Calculation of volume per atom, band gap and density for crystals that contain gallium

Below, 13 crystals that contain gallium are listed together with their volume per atom, band gap and density, which were obtained from LDA calculations in the unnamed plane-wave code. The mean atomic mass in the table is not a result of the calculations but follows from the formula.

\begin{tabular}{lrrrrr}
\hline
crystal & structure & volume per atom (Å³) & band gap (eV) & density (g/cm³) & mean atomic mass (u) \\
\hline
GaAlN2 & Cm & 10.6 & 3.16 & 4.87 & 31.18 \\
Ga3AlN4 & P-43m & 10.8 & 2.56 & 5.59 & 36.52 \\
Ga2O3 & Cmcm & 8.9 & 1.79 & 6.96 & 37.49 \\
Ga2O3 & Cmc2\_1 & 11.7 & 2.70 & 5.32 & 37.49 \\
Ga2O3 & C2/m & 10.2 & 2.52 & 6.09 & 37.49 \\
ScGa7N8 & Fmm2 & 11.0 & 1.50 & 6.07 & 40.32 \\
GaIn15O24 & R-3 & 12.5 & 1.22 & 7.21 & 54.40 \\
GaIn15O24 & C2 & 12.5 & 1.17 & 7.21 & 54.40 \\
NaGa4 & I4/mmm & 18.7 & 0.00 & 5.36 & 60.38 \\
GaCo & CsCl type & 11.1 & 0.00 & 9.63 & 64.33 \\
Nb4GaSe8 & F-43m & 20.9 & 0.00 & 6.56 & 82.55 \\
GaSb & Immm & 22.1 & 0.00 & 7.19 & 95.74 \\
GaPt3 & Cu3Au type & 14.4 & 0.00 & 18.86 & 163.74 \\
\hline
\end{tabular}

Of all entries, GaSb has the largest volume per atom, at 22.1 Å³, while Ga2O3 (Cmcm) has the smallest, at 8.9 Å³. Where the volume per atom is larger, the mean atomic mass is mostly higher too. Against the trend, a larger volume per atom is found for GaIn15O24 (R-3) than for GaCo (12.5 Å³ and 11.1 Å³), whereas the mean atomic mass of GaIn15O24 (R-3) is lower: 54.40 u, compared with 64.33 u. GaAlN2 and Ga2O3 (Cmcm) also depart from the tendency. Although a larger volume per atom is obtained for GaAlN2 (10.6 Å³, compared with 8.9 Å³ for Ga2O3 (Cmcm)), its mean atomic mass of 31.18 u is lower than the 37.49 u found for Ga2O3 (Cmcm). The 5 crystals that contain oxygen have a mean volume per atom of 11.2 Å³. For the others, the mean is 14.9 Å³. Calculated with LDA, band gaps usually come out smaller than measured ones. Volumes obtained with LDA are usually slightly smaller than measured ones, so that densities come out slightly too high.